Table of maximum atomic spin moment and maximum gap near the Fermi level for point defects in crystals that contain sulfur

The table lists maximum atomic spin moment and maximum gap near the Fermi level for 13 point defects in crystals that contain sulfur, calculated at the WC level with SIESTA 5.4.2. All crystal structures are those relaxed with r2SCAN before the present runs.

```json
[
  {"crystal": "PbS", "crystal structure": "rock salt", "defect": "Pb interstitial, cell of 33 atoms", "max. spin moment of an atom (μB)": 0.001, "max. gap near the Fermi level (eV)": 0.3},
  {"crystal": "CrCuS2", "crystal structure": "R3m", "defect": "S interstitial, cell of 29 atoms", "max. spin moment of an atom (μB)": 2.866, "max. gap near the Fermi level (eV)": 0.4},
  {"crystal": "NaCrS2", "crystal structure": "R-3m", "defect": "Cr vacancy, cell of 27 atoms", "max. spin moment of an atom (μB)": 2.845, "max. gap near the Fermi level (eV)": 0.8},
  {"crystal": "KNiPS4", "crystal structure": "P4_2/mnm", "defect": "K vacancy, cell of 27 atoms", "max. spin moment of an atom (μB)": 0.181, "max. gap near the Fermi level (eV)": 0.8},
  {"crystal": "ZnCu2SiS4", "crystal structure": "Pmn2_1", "defect": "Sb-doped, cell of 32 atoms", "max. spin moment of an atom (μB)": 0.173, "max. gap near the Fermi level (eV)": 1.1},
  {"crystal": "Ga2S3", "crystal structure": "P6_1", "defect": "As-doped, cell of 30 atoms", "max. spin moment of an atom (μB)": 0.440, "max. gap near the Fermi level (eV)": 1.2},
  {"crystal": "MgCu2SiS4", "crystal structure": "Pmn2_1", "defect": "Sb-doped, cell of 32 atoms", "max. spin moment of an atom (μB)": 0.183, "max. gap near the Fermi level (eV)": 1.2},
  {"crystal": "NaLuS2", "crystal structure": "R-3m", "defect": "As-doped, cell of 28 atoms", "max. spin moment of an atom (μB)": 0.494, "max. gap near the Fermi level (eV)": 1.5},
  {"crystal": "CdS", "crystal structure": "wurtzite", "defect": "25% Ti", "max. spin moment of an atom (μB)": 1.715, "max. gap near the Fermi level (eV)": 1.5},
  {"crystal": "MgZn4S5", "crystal structure": "R3m", "defect": "6.67% P", "max. spin moment of an atom (μB)": 0.590, "max. gap near the Fermi level (eV)": 1.6},
  {"crystal": "Ag2SO3", "crystal structure": "P2_1/c", "defect": "Bi-doped, cell of 48 atoms", "max. spin moment of an atom (μB)": 0.136, "max. gap near the Fermi level (eV)": 1.8},
  {"crystal": "Mg2SeS", "crystal structure": "R3m", "defect": "Mg vacancy (next to 1 S and 3 Se), cell of 31 atoms", "max. spin moment of an atom (μB)": 0.581, "max. gap near the Fermi level (eV)": 2.0},
  {"crystal": "NaHS", "crystal structure": "P2_1/m", "defect": "H vacancy, cell of 35 atoms", "max. spin moment of an atom (μB)": 0.691, "max. gap near the Fermi level (eV)": 3.0}
]
```

In this set, maximum gaps near the Fermi level and maximum atomic spin moments vary without any clear connection.